A look at density of states near the Fermi level, distance to the site's neighbours and change in volume per atom in point defects in crystals that contain tellurium

For 9 point defects in crystals that contain tellurium, the density of states near the Fermi level, distance to the site's neighbours and change in volume per atom listed here come from calculations with r2SCAN+D3(BJ), carried out in VASP 6.6.1.

```
crystal    crystal structure                      defect  DOS within 0.4 eV of the Fermi level (states/eV per atom)  mean distance to neighbours (Å)  change in volume (%)
Pt4Te3Se5               P3m1                    6.67% Bi                                                      0.271                             2.74                  0.51
PtTeSe                 P-3m1                    12.5% Bi                                                      0.271                             2.73                  0.26
HfTaTe4                P-3m1  Zr-doped, cell of 24 atoms                                                      0.418                             2.87                 -0.09
WMoTe3Se                  Pm                    16.7% Bi                                                      0.396                             2.88                 -0.25
Pt5Te2Se8               P3m1  Sb-doped, cell of 45 atoms                                                      0.274                             2.64                 -0.46
ZrTe2              CdI2 type  Bi-doped, cell of 27 atoms                                                      0.283                             2.99                 -0.97
ZrPtTeSe3               P3m1  Sb-doped, cell of 24 atoms                                                      0.330                             2.63                 -1.42
MoTeSe                Pmn2_1                    12.5% As                                                      0.301                             2.54                 -2.60
Sb2Te2S                 C2/m                      25% Bi                                                      0.188                             2.96                 -3.32
```

No consistent relation between the distance to the site's neighbours and the density of states near the Fermi level emerges from these values. Sb2Te2S with 25% Bi has the lowest density of states near the Fermi level in the table (0.188 states/eV per atom), and Zr-doped HfTaTe4 the highest (0.418 states/eV per atom).